## Debye temperature, Poisson's ratio and band gap across crystals that contain selenium

I ran PBE calculations in the unnamed plane-wave code for 11 crystals that contain selenium. The table gives their Debye temperature, Poisson's ratio and band gap.

```
crystal             elastic Debye temperature (K)  Poisson's ratio  band gap (eV)
ZnNiSe2 (R-3m)                             274.49             0.34           0.00
ZnAlGaSe4 (I-4)                            258.32             0.24           1.84
AlInCu2Se4 (I-4)                           254.45             0.31           0.19
ZnCd3SeS3 (Amm2)                           229.91             0.34           1.01
Sn2Se3S (R-3m)                             218.30             0.24           0.36
ZnCdSe2 (R3m)                              215.35             0.33           0.61
In2CuAgSe4 (I-4)                           198.08             0.34           0.00
Ga2HgSe4 (I-4)                             196.72             0.25           0.91
PdSe2 (Pa-3)                               191.40             0.40           0.00
CdAg2GeSe4 (I-42m)                         181.97             0.36           0.00
SnSe2 (I-42d)                              118.82             0.25           1.31
```

Band gap and Poisson's ratio mostly move in opposite directions. Where the band gap is larger, the Poisson's ratio is usually lower. Against this, ZnCd3SeS3 has a larger band gap than AlInCu2Se4 (1.01 eV against 0.19 eV). Its Poisson's ratio, 0.34, is higher than that of AlInCu2Se4, 0.31.